### Point defects in crystals that contain oxygen and their outward shift of the neighbours, maximum shift of a host atom and gap between filled and empty levels

We used VASP with PBEsol to calculate the outward shift of the neighbours, maximum shift of a host atom and gap between filled and empty levels of 16 point defects in crystals that contain oxygen. The table shows the values.

```
crystal,crystal structure,defect,mean outward shift of neighbours (Å),max. shift of a host atom (Å),gap between filled and empty levels (eV)
Sr2TaGaO6,I4/m,"O vacancy (4-fold site), cell of 29 atoms",-0.2,0.51,2.206
Ta2O5,Pbam,"O vacancy (site 3 of 3), cell of 27 atoms",-0.2,0.48,0.925
GaPO4,I-4,"P vacancy, cell of 29 atoms",-0.2,0.93,0.047
CuRhO2,R-3m,"O vacancy, +3% biaxial strain in the (0001) plane, cell of 27 atoms",-0.2,0.42,0.692
Li2TaNbO6,R3,"Ta-on-Li antisite (site 1 of 2), cell of 40 atoms",-0.1,0.16,0.000
Hf3SnO8,Immm,"O vacancy (site 1 of 3), cell of 23 atoms",0.0,0.67,1.928
Ba2SrTi3O9,Amm2,"Sr-on-Ba antisite (site 1 of 2), cell of 30 atoms",0.0,0.05,1.988
TaAgO3,R-3c,"Ag-on-Ta antisite, cell of 40 atoms",0.1,0.18,0.000
NaLiY2O4,P2_1,"O vacancy (site 1 of 4), cell of 31 atoms",0.1,0.41,1.342
TaAlO4,C2/m,"Ta-on-Al antisite, cell of 36 atoms",0.1,0.39,0.795
InGaZnO4,R3m,"In-on-Ga antisite, cell of 28 atoms",0.1,0.16,1.067
TiSiO4,F-43m,"Ti vacancy, cell of 23 atoms",0.1,0.73,0.204
NbInO4,P2/c,"In-on-Nb antisite, cell of 24 atoms",0.1,0.22,0.000
ZrWBi2O8,C2,"O vacancy (site 1 of 4), cell of 23 atoms",0.2,0.35,0.762
LiNbO3,R3c,"Nb vacancy, cell of 39 atoms",0.3,0.64,0.000
ZnBe2CdO4,Pm,"O vacancy (site 4 of 4), cell of 31 atoms",0.3,0.55,1.291
```

Across the table, the outward shift of the neighbours does not predict the maximum shift of a host atom in any clear way. The maximum shift of a host atom is largest for the P vacancy in GaPO4 and smallest for the Sr-on-Ba antisite in Ba2SrTi3O9.